Using PBEsol in the unnamed code, we computed the refractive index, effective electron mass, minimum direct gap and static permittivity of 6 crystals that contain thallium. The table summarizes these results.

| crystal | structure | long-wavelength refractive index | electron mass (mₑ) | minimum direct gap (eV) | static relative permittivity |
|---|---|---|---|---|---|
| TlI | rock salt | 2.6 | 0.274 | 1.77 | 18 |
| TlBr | rock salt | 2.3 | 0.292 | 1.83 | 19 |
| CsKTl2O2 | P-1 | 2.3 | 0.415 | 1.40 | 11 |
| ZnTlF3 | cubic perovskite | 1.9 | 0.522 | 3.91 | 22 |
| Tl2SiF6 | Fm-3m | 1.6 | 0.532 | 4.78 | 15 |
| NbTlO4 | P2/c | 2.6 | 0.883 | 2.36 | 27 |

- Tl2SiF6 has the largest minimum direct gap in the table, at 4.78 eV. CsKTl2O2 has the smallest, at 1.40 eV.
- In most cases, the crystals with a larger effective electron mass also have a larger minimum direct gap.
- CsKTl2O2 and TlI run against this trend. CsKTl2O2 has the larger effective electron mass (0.415 mₑ against 0.274 mₑ). Yet its minimum direct gap is smaller (1.40 eV against 1.77 eV).